Below are 16 silicon vacancies. For each one, VASP calculations at the PBEsol level give the density of states near the Fermi level and defect formation energy shown.

| crystal | crystal structure | defect | DOS within 0.4 eV of the Fermi level (states/eV per atom) | defect formation energy (eV) |
|---|---|---|---|---|
| CrCo3Si4 | R3 | Si vacancy (next to 6 Co, 1 Cr and 6 Si), cell of 31 atoms | 0.9 | 2.910 |
| CoIrSi4 | R-3m | Si vacancy (10-fold site), cell of 23 atoms | 0.4 | 2.643 |
| RuMo3Si8 | Cmmm | Si vacancy (next to 3 Mo, 1 Ru and 4 Si), cell of 23 atoms | 0.4 | 1.786 |
| ZrHfSi2 | Pmn2_1 | Si vacancy (next to 4 Hf, 2 Si and 3 Zr), cell of 31 atoms | 0.4 | 2.994 |
| TiTaSi4 | F222 | Si vacancy (14-fold site), cell of 35 atoms | 0.3 | 2.513 |
| ZrTiSi4 | Amm2 | Si vacancy (site 4 of 4), cell of 53 atoms | 0.3 | 1.681 |
| NiSi2 | fluorite | Si vacancy, cell of 23 atoms | 0.3 | 1.037 |
| NiPdSi2 | Pmn2_1 | Si vacancy (site 1 of 2), cell of 31 atoms | 0.3 | 1.569 |
| PdSi | Pnma | Si vacancy, cell of 31 atoms | 0.3 | 1.116 |
| Si4Ge3C | Amm2 | Si vacancy (next to 2 C), cell of 31 atoms | 0.2 | 0.846 |
| Si2Sn3 | R-3m | Si vacancy (next to 4 Sn), cell of 29 atoms | 0.2 | 0.664 |
| PdPt3Si4 | Pm | Si vacancy (site 2 of 4), cell of 31 atoms | 0.2 | 1.014 |
| Si5Sn3 | P1 | Si vacancy (site 1 of 5), cell of 31 atoms | 0.2 | 0.171 |
| Si7Ge | R3 | Si vacancy (site 3 of 3), cell of 31 atoms | 0.2 | 1.542 |
| Si4Ge4SnC | Cm | Si vacancy (site 3 of 4), cell of 29 atoms | 0.2 | 0.996 |
| Si3C | P3m1 | Si vacancy (next to 3 C), cell of 35 atoms | 0.1 | 1.549 |

Of all entries, the Si vacancy in ZrHfSi2 shows the highest defect formation energy (2.994 eV) and the Si vacancy in Si5Sn3 the lowest (0.171 eV). Sort the table by density of states near the Fermi level, and the defect formation energy mostly increases along with it. The tendency breaks for the Si vacancy in Si4Ge3C and the Si vacancy in Si3C. With 0.2 states/eV per atom against 0.1 states/eV per atom, the density of states near the Fermi level of the Si vacancy in Si4Ge3C is higher, yet its defect formation energy (0.846 eV) is lower than that of the Si vacancy in Si3C (1.549 eV). If you average the defect formation energy over the 3 crystals that contain tin, you get 0.610 eV. For the remaining crystals you get 1.785 eV.